Calculated formation energy and volume per atom of crystals that contain nickel

For this exercise I calculated the formation energy and volume per atom of 13 crystals that contain nickel with PBE, running VASP, and collected the results in the table below. I did not calculate the mean atomic mass. It comes directly from the chemical formula.

| crystal | structure | formation energy (eV/atom) | volume per atom (Å³) | mean atomic mass (u) |
|---|---|---|---|---|
| FeNiSi4 | R-3m | −0.37 | 13.07 | 38 |
| MnNi6O8 | Fm-3m | −0.79 | 9.86 | 36 |
| La2TlNi2 | Pbam | −0.41 | 23.33 | 120 |
| SrHoNi4C7 | P6_3mc | 0.54 | 11.75 | 44 |
| LaZnNi12 | Fm-3c | −0.10 | 12.81 | 65 |
| Ni6Sn2P | P-62m | −0.29 | 13.50 | 69 |
| MgNiC | P6_222 | 0.31 | 10.91 | 32 |
| ScAl7Ni5 | Imm2 | −0.59 | 13.68 | 41 |
| AlNi4Ge | Pmc2_1 | −0.41 | 11.66 | 56 |
| DyNiSn4 | Cmmm | −0.35 | 23.59 | 116 |
| Ni6Si4P | P2_1/m | −0.47 | 12.15 | 45 |
| Mg2Ni2Sn | P4/mbm | −0.20 | 16.94 | 57 |
| NaNi3SiGe | Imm2 | −0.32 | 14.33 | 50 |

Sorting the table by mean atomic mass does not bring the formation energy values into any recognizable order. The highest formation energy in the table belongs to SrHoNi4C7 (0.54 eV/atom), the lowest to MnNi6O8 (−0.79 eV/atom).